We ran PBE in VASP on 11 crystals of space group P3m1 that contain ruthenium. What came out is the lattice parameter a, degree of spin polarisation near the Fermi level and density you see in the table.

```
crystal    a (Å)  degree of spin polarisation (%)  density (g/cm³)
Ta2CrRuN4   3.16                             11.9             9.71
CrRuN2      3.01                             15.3             6.85
NiIrRu      2.68                              5.9            14.68
Co3Ir2Ru    2.67                              9.9            14.27
NiRhRu      2.66                              7.3            11.12
CoNiRu2     2.66                             23.1            10.57
NiRu        2.66                              7.5            10.58
Co3Rh2Ru    2.65                             13.6            10.60
CoNiRu      2.59                             19.0            10.04
Co8RhRu     2.57                             37.3             9.67
Co3Ni2Ru    2.56                             43.9             9.52
```

- Which crystal has the highest degree of spin polarisation near the Fermi level? That's Co3Ni2Ru, at 43.9 %. The lowest belongs to NiIrRu, at 5.9 %.
- Now compare the degree of spin polarisation near the Fermi level with the density. A higher degree of spin polarisation near the Fermi level mostly comes with a lower density.
- Here's an exception. The degree of spin polarisation near the Fermi level of CoNiRu2, 23.1 %, is higher than the 11.9 % of Ta2CrRuN4. Even so, the density of CoNiRu2 is higher: 10.57 g/cm³, where Ta2CrRuN4 has 9.71 g/cm³.
- Now group them. Crystals that contain cobalt: 6 of them, mean degree of spin polarisation near the Fermi level 24.5 %. All the others: mean degree of spin polarisation near the Fermi level 9.6 %.